Calculated formation energy and volume per atom for crystals that contain oxygen

This table covers 11 crystals that contain oxygen. It gives their formation energy and volume per atom, calculated with MACE-MPA-0. The program was MACE 0.3.16.

```
crystal,structure,formation energy (eV/atom),volume per atom (Å³)
CuBiSeO,P4/nmm,-0.7379,17.77
Hf4O,Pm-3m,-1.1141,17.96
SnSe2O6,Pa-3,-1.2179,16.42
MgSO,R3,-1.5001,13.94
AlBi3O6,Imm2,-1.6818,15.02
SiGeO4,I4_1md,-2.2688,8.88
MgZnSiO4,I2_12_12_1,-2.5501,11.80
K2TaNbO6,Pm,-2.7075,13.41
Sr2TiSnO6,P4/mbm,-2.8293,12.92
NaLiSc2Hf4O12,Pm,-3.4100,11.91
LaYSc2O6,P3m1,-3.5097,13.25
```

The volume per atom and the formation energy tend to rise together. A larger volume per atom usually comes with a higher formation energy. An exception: LaYSc2O6 has a larger volume per atom than SiGeO4 (13.25 Å³ against 8.88 Å³). Its formation energy is lower all the same (-3.5097 eV/atom against -2.2688 eV/atom). Of all entries, CuBiSeO has the highest formation energy: -0.7379 eV/atom. At the other end is LaYSc2O6, with -3.5097 eV/atom.